**Crystals that contain lithium: band gap, volume per atom and density**

The table below lists the band gap, volume per atom and density of 9 crystals that contain lithium, calculated with LDA in Quantum ESPRESSO.

| crystal | band gap (eV) | volume per atom (Å³) | density (g/cm³) |
|---|---|---|---|
| LiBiO3 (R-3c) | 0.746 | 11.600 | 7.56 |
| Li8SnO6 (P6_3cm) | 2.524 | 9.371 | 3.19 |
| CsLiPb2Cl6 (P4/mmm) | 1.562 | 33.291 | 3.83 |
| Li2PtSb (F-43m) | 0.000 | 15.007 | 9.15 |
| Li2AuAs (Heusler) | 0.000 | 13.958 | 8.50 |
| LiAg7 (Fm-3m) | 0.000 | 15.765 | 10.03 |
| LiLaCdSb2 (Pmmm) | 0.000 | 24.407 | 6.83 |
| RbLiO (P6_3/mmc) | 2.568 | 14.229 | 4.22 |
| Li7TaS6 (R3) | 1.185 | 16.096 | 3.11 |

Crystals with a larger band gap mostly had a lower density, though not in every case. An exception to this was found in RbLiO compared with Li7TaS6: 2.568 eV against 1.185 eV for the band gap, which is larger for RbLiO, but 4.22 g/cm³ against 3.11 g/cm³ for the density, which is higher for RbLiO. The density was highest for LiAg7 (10.03 g/cm³) and lowest for Li7TaS6 (3.11 g/cm³).